### Computed values of mean nearest-neighbour distance, density and maximum zone-centre phonon frequency without LO shift for crystals that contain carbon

Calculations with rev-vdW-DF2 in CP2K were carried out for 6 crystals that contain carbon, and the resulting mean nearest-neighbour distance, density and maximum zone-centre phonon frequency without LO shift are tabulated below. No calculation is needed for the mean atomic mass, which is determined by the formula of each crystal.

```
crystal            mean nearest-neighbour distance (Å)  density (g/cm³)  mean atomic mass (u)  max. phonon at Γ, no LO shift (cm⁻¹)
CO2 (Pnma)                                       1.182              1.7                    15                                  2331
SiC (zinc blende)                                1.892              3.2                    20                                   777
Si5GeC4 (I-4)                                    1.959              3.5                    26                                   751
Sc3PbC (Pm-3m)                                   2.460              6.3                    71                                   477
HfC (zinc blende)                                2.163             10.2                    95                                   554
HfC (rock salt)                                  2.314             12.8                    95                                   428
```

At one end of the range lies HfC (rock salt), whose density of 12.8 g/cm³ is the highest in the table. At the other end lies CO2, with 1.7 g/cm³. If the crystals are compared pairwise, the one with the higher density mostly also has the higher mean atomic mass.